Calculated defect formation energy, outward shift of the neighbours and maximum gap near the Fermi level of point defects in crystals that contain phosphorus

For 12 point defects in crystals that contain phosphorus we computed the defect formation energy, outward shift of the neighbours and maximum gap near the Fermi level at the PBEsol level in GPAW. The results are given in the following table.

| crystal | crystal structure | defect | defect formation energy (eV) | mean outward shift of neighbours (Å) | max. gap near the Fermi level (eV) |
|---|---|---|---|---|---|
| Al2AsP | R3m | As vacancy, +1.2% biaxial strain in the (0001) plane, cell of 51 atoms | 3.955 | -0.272 | 1.098 |
| B3AsP2 | P3m1 | B vacancy (next to 1 As and 3 P), cell of 23 atoms | 3.190 | 0.032 | 0.268 |
| B6P | R-3m | P-on-B antisite (next to 5 B and 1 P), cell of 28 atoms | 4.647 | 0.114 | 1.396 |
| Al5As3P2 | Cm | P vacancy (site 1 of 2), cell of 29 atoms | 4.102 | -0.231 | 0.697 |
| BaSrPI | R3m | Sr-on-Ba antisite, cell of 28 atoms | 0.028 | -0.039 | 1.379 |
| AlInP2 | P-4m2 | Al vacancy, cell of 31 atoms | 5.030 | -0.181 | 1.359 |
| ZnGeP2 | I-42d | Zn vacancy, cell of 31 atoms | 2.898 | -0.214 | 1.005 |
| BP | wurtzite | P-on-B antisite, cell of 36 atoms | 4.384 | 0.213 | 0.584 |
| GaP | R-3m | Ga vacancy, cell of 27 atoms | 2.886 | -0.035 | 0.246 |
| Na3AlP2 | Ibam | Al vacancy, cell of 23 atoms | 4.352 | 0.119 | 0.986 |
| KSnP | P6_3mc | K vacancy, cell of 23 atoms | 1.744 | 0.022 | 0.897 |
| CaZn2P2 | P-3m1 | Zn vacancy, cell of 29 atoms | 2.292 | -0.004 | 0.730 |

Looking at the outward shift of the neighbours, the P-on-B antisite in BP comes out on top with 0.213 Å, and the As vacancy in Al2AsP comes last with -0.272 Å. The outward shift of the neighbours does not follow the maximum gap near the Fermi level in any obvious way here. With maximum gaps near the Fermi level of 1.005 eV and 0.986 eV, the Zn vacancy in ZnGeP2 and the Al vacancy in Na3AlP2 are almost level, but the outward shift of the neighbours separates them clearly: -0.214 Å against 0.119 Å.

Defect energies are given for neutral defects, with atoms exchanged with the pure elements.